Calculated Young's modulus, longitudinal speed of sound and band gap of crystals of space group Pmm2 that contain selenium

The table below lists the Young's modulus, longitudinal speed of sound and band gap of 13 crystals of space group Pmm2 that contain selenium, as calculated with PBEsol in VASP.

| crystal | Young's modulus (GPa) | longitudinal speed of sound (km/s) | band gap (eV) |
|---|---|---|---|
| Hg4TeSe3 | 38 | 2.903 | 0.000 |
| InAgTeSe | 38 | 3.373 | 0.000 |
| RbCeSeO | 28 | 3.140 | 0.000 |
| SnPbSeS | 63 | 3.434 | 0.000 |
| CdSnTeSe | 51 | 3.118 | 0.000 |
| Cd3HgSe2S2 | 44 | 3.627 | 0.237 |
| Cd4TeSe3 | 40 | 3.470 | 0.322 |
| Zn2Cd4Te5Se | 45 | 3.444 | 0.634 |
| Zn3HgSe2S2 | 68 | 4.187 | 0.649 |
| Zn4TeSe3 | 71 | 4.215 | 0.908 |
| Zn4Te3Se | 65 | 3.907 | 0.990 |
| MgZn5Se6 | 68 | 4.410 | 1.389 |
| Mg4Te3Se | 34 | 3.875 | 1.954 |

A broad positive relation between longitudinal speed of sound and band gap is observed: a higher longitudinal speed of sound mostly goes with a larger band gap. This does not hold for Zn4TeSe3 compared with Mg4Te3Se. With a higher longitudinal speed of sound, 4.215 km/s versus 3.875 km/s, Zn4TeSe3 nonetheless has a smaller band gap, 0.908 eV versus 1.954 eV. Descending the group for the exchanged element (Zn4TeSe3 0.908 eV, Cd4TeSe3 0.322 eV, Hg4TeSe3 0.000 eV), each step lowers the band gap.